Calculated values of the density and volume per atom are presented for 16 crystals that contain niobium. The calculations were carried out with Quantum ESPRESSO 7.5 at the PBEsol level. The mean atomic mass requires no calculation, as it is fixed by the chemical formula.

```
crystal        structure  density (g/cm³)  volume per atom (Å³)  mean atomic mass (u)
Ba3SrTaNbSe9        P3m1             5.41                  30.3                    99
LiNbBr6              R-3             4.44                  27.1                    72
NbIn           CsCl type             9.14                  18.9                   104
NbAg              P4/mmm             9.92                  16.8                   100
LaNbPb2O6         P4/mmm             7.72                  16.0                    74
Nb3Fe              Fm-3m             9.00                  15.4                    84
NbSnC2             P-4m2             6.44                  15.2                    59
HfNbCr2Mo4        P4/mmm            10.51                  15.0                    95
NbV5Ni2            P-4m2             7.50                  12.9                    58
KLiTaNbO6             R3             5.59                  12.4                    42
Zr2Hf2Nb2C3N3         Pm             9.60                  11.6                    67
NbRuW2O8            Cmmm             8.66                  11.0                    57
ZrNb4N5             Immm             8.23                  10.8                    53
Zr2TiNb2N5          R-3m             7.51                  10.7                    49
Nb4MoN5             R-3m             8.62                  10.4                    54
Ti3NbN4             R-3m             6.33                   9.6                    37
```

Values of the volume per atom range from 9.6 Å³ for Ti3NbN4 to 30.3 Å³ for Ba3SrTaNbSe9. In broad terms, the mean atomic mass tends to be higher where the volume per atom is larger.

One exception is LiNbBr6 relative to HfNbCr2Mo4. The volume per atom is 27.1 Å³ for LiNbBr6 and 15.0 Å³ for HfNbCr2Mo4, but the mean atomic mass of LiNbBr6, 72 u, is lower than the 95 u of HfNbCr2Mo4. Another deviation concerns KLiTaNbO6 and Nb4MoN5. Although the volume per atom of KLiTaNbO6 is larger (12.4 Å³ versus 10.4 Å³), its mean atomic mass is lower (42 u versus 54 u). NbSnC2 and HfNbCr2Mo4 have nearly the same volume per atom (15.2 Å³ and 15.0 Å³) but clearly different values of the mean atomic mass (59 u and 95 u). Averaged over the 5 crystals that contain nitrogen, the volume per atom is 10.6 Å³. For the other crystals the mean is 17.4 Å³.